Calculated lattice parameter a, formation energy and density for crystals with the half-Heusler structure that contain antimony

Below you'll find 11 crystals with the half-Heusler structure that contain antimony with their lattice parameter a, formation energy and density. These are calculated values. The method was PET-OMat-S, run in UPET 0.3.1. Mean atomic mass needs no calculation here. The formula alone gives it.

| crystal | mean atomic mass (u) | a (Å) | formation energy (eV/atom) | density (g/cm³) |
|---|---|---|---|---|
| LaNiSb | 106 | 6.62 | −0.855 | 7.32 |
| ScNiSb | 75 | 6.10 | −0.883 | 6.59 |
| MnNiSb | 78 | 5.91 | −0.214 | 7.56 |
| TmNiSb | 116 | 6.29 | −0.894 | 9.33 |
| YbNiSb | 118 | 6.27 | −0.906 | 9.50 |
| HfCoSb | 120 | 6.30 | 0.245 | 9.53 |
| MgAuSb | 114 | 6.53 | −0.400 | 8.19 |
| MgAgSb | 85 | 6.55 | −0.220 | 5.99 |
| YNiSb | 90 | 6.35 | −0.905 | 6.97 |
| MnPtSb | 124 | 6.23 | −0.377 | 10.22 |
| MgPtSb | 114 | 6.36 | −0.703 | 8.82 |

Formation energy and density don't seem to be related here in any clear way.